## Data for crystals of three elements: calculated density of states near the Fermi level and mean nearest-neighbour distance

We calculated the density of states near the Fermi level and mean nearest-neighbour distance of 15 crystals of three elements with LDA. The calculations were run in SIESTA 5.4.2, and the results are collected in the table below. The mean atomic mass listed here follows from the formula alone and is not an output of the calculations.

```
crystal            DOS within 0.2 eV of the Fermi level (states/eV per atom)  mean atomic mass (u)  mean nearest-neighbour distance (Å)
NbCo2Mo (Cmmm)                                                          0.93                    77                                 2.60
TiAlRh2 (P4/mmm)                                                        0.80                    70                                 2.60
NbFeB (P-62m)                                                           0.68                    53                                 2.24
MoSn2Te6 (R-3)                                                          0.60                   122                                 2.77
TiSnTe4 (P3m1)                                                          0.58                   113                                 2.85
HfNb3Si4 (Pm)                                                           0.50                    71                                 2.50
SnSeS (P-3m1)                                                           0.45                    77                                 2.72
AgGaS2 (P-6m2)                                                          0.38                    60                                 2.35
TiSnSe4 (C2/m)                                                          0.37                    80                                 2.59
MgZnAu6 (P4/mmm)                                                        0.31                   159                                 2.82
LiAuGe (P6_3/mmc)                                                       0.27                    92                                 2.64
LiAlAg2 (Heusler)                                                       0.26                    62                                 2.68
TiSnS4 (P2/m)                                                           0.20                    49                                 2.45
GeSn3Pb4 (P2)                                                           0.18                   157                                 2.78
HfTiC2 (P4/mmm)                                                         0.15                    63                                 2.22
```

In this table the density of states near the Fermi level and the mean nearest-neighbour distance show no clear relation to each other. Among these crystals the density of states near the Fermi level is highest for NbCo2Mo and lowest for HfTiC2, with values of 0.93 states/eV per atom and 0.15 states/eV per atom.